Table of ionisation energy and band gap for films that contain germanium

I computed the ionisation energy and band gap of 8 films that contain germanium at the LDA level with SIESTA 5.4.2, and the table below summarizes the values. I took the geometries from a prior relaxation with PBE.

<table>
<tr><th>crystal</th><th>crystal structure</th><th>film</th><th>ionisation energy (eV)</th><th>band gap (eV)</th></tr>
<tr><td>GeO2(001)</td><td>rutile</td><td>8.7 Å</td><td>7.2</td><td>0.2</td></tr>
<tr><td>Si7Ge(010)</td><td>Cmm2</td><td>4.7 Å, H-capped</td><td>5.2</td><td>1.0</td></tr>
<tr><td>SiGe4(001)</td><td>C2/m</td><td>11.0 Å, H-capped</td><td>4.8</td><td>1.1</td></tr>
<tr><td>K2Au2GeSe4(010)</td><td>Fddd</td><td>14.0 Å</td><td>5.3</td><td>1.3</td></tr>
<tr><td>GeSe2(110)</td><td>I-42d</td><td>12.9 Å</td><td>6.1</td><td>1.4</td></tr>
<tr><td>SiGe(11-20)</td><td>P3m1</td><td>5.9 Å, H-capped</td><td>4.8</td><td>1.5</td></tr>
<tr><td>Ga2Ge2O7(001)</td><td>C2/c</td><td>13.9 Å</td><td>7.6</td><td>2.5</td></tr>
<tr><td>Sr3Ge2PbCl12(11-20)</td><td>–</td><td>8 Å, Ge at the surface</td><td>6.4</td><td>3.0</td></tr>
</table>

In this table I see no clear relation between the ionisation energy and the band gap. I find a mean ionisation energy of 4.9 eV for the 3 crystals that contain silicon, and 6.5 eV for the rest.